## Crystals that contain manganese and their mean nearest-neighbour distance, transverse speed of sound and elastic constant C12

Calculations with MACE-MPA-0, carried out in MACE, yielded the mean nearest-neighbour distance, transverse speed of sound and elastic constant C12 of the 16 crystals that contain manganese shown in the table.

| crystal | structure | mean nearest-neighbour distance (Å) | transverse speed of sound (km/s) | C12 (GPa) |
|---|---|---|---|---|
| MnFe2 | I4/mmm | 2.4592 | 2.8 | −14.76 |
| Mn6PdIr | P-6m2 | 2.5463 | 2.8 | 21.97 |
| TiMnSb2 | P-3m1 | 2.7393 | 2.3 | 25.15 |
| RbMnF3 | cubic perovskite | 2.3447 | 2.8 | 34.66 |
| Mn2TeSe | P-6m2 | 2.7581 | 2.0 | 36.72 |
| Mn5CuSe6 | R-3 | 2.6673 | 1.8 | 47.68 |
| MnZnAlCu | P4mm | 2.5996 | 2.8 | 54.02 |
| Mn2ZnAl | P4/mmm | 2.6145 | 3.4 | 57.25 |
| MnPtBi | P4_2/mmc | 2.7881 | 1.5 | 61.81 |
| ScVMnCo | P4mm | 2.5434 | 2.8 | 69.22 |
| MnSbO3 | R3m | 2.0115 | 2.4 | 70.83 |
| NbMnP2 | P-3m1 | 2.3813 | 3.9 | 96.60 |
| MnFeSi4 | I422 | 2.4294 | 3.7 | 99.13 |
| MnCo6Pt | Fm-3m | 2.5594 | 3.0 | 129.01 |
| MnCdSn2O6 | R3 | 2.1010 | 2.7 | 129.74 |
| Mn2Ni3Au3 | P-4m2 | 2.6785 | 2.0 | 140.62 |

Among the crystals listed, Mn2Ni3Au3 has the highest elastic constant C12, at 140.62 GPa, and MnFe2 the lowest, at −14.76 GPa. The elastic constant C12 and the mean nearest-neighbour distance vary largely independently of each other in the table.